This table contains density, volume per atom and density of states near the Fermi level of 9 crystals with the zinc-blende structure. The values come from AM05 calculations run in VASP. The column for mean atomic mass is computed from the formula alone.

| crystal | density (g/cm³) | mean atomic mass (u) | volume per atom (Å³) | DOS within 0.2 eV of the Fermi level (states/eV per atom) |
|---|---|---|---|---|
| TaC | 11.7 | 96 | 13.72 | 0.4 |
| PtSi | 9.6 | 112 | 19.36 | 0.4 |
| RhGe | 7.2 | 88 | 20.11 | 0.4 |
| GePb | 7.2 | 140 | 32.23 | 0.2 |
| MoC | 7.2 | 54 | 12.45 | 0.6 |
| NbN | 6.6 | 53 | 13.36 | 0.7 |
| CuSe | 6.0 | 71 | 19.85 | 0.8 |
| GeSn | 5.5 | 96 | 28.94 | 0.0 |
| InGe | 5.4 | 94 | 28.95 | 0.7 |

The density of states near the Fermi level ranges from 0.0 states/eV per atom for GeSn to 0.8 states/eV per atom for CuSe. Crystals with a higher mean atomic mass tend to have a lower density of states near the Fermi level.

PtSi and GeSn do not follow this tendency. PtSi has the higher mean atomic mass (112 u against 96 u), but its density of states near the Fermi level is higher (0.4 states/eV per atom against 0.0 states/eV per atom). Mean density of states near the Fermi level: 0.3 states/eV per atom for the 4 crystals that contain germanium, 0.6 states/eV per atom for the remaining ones.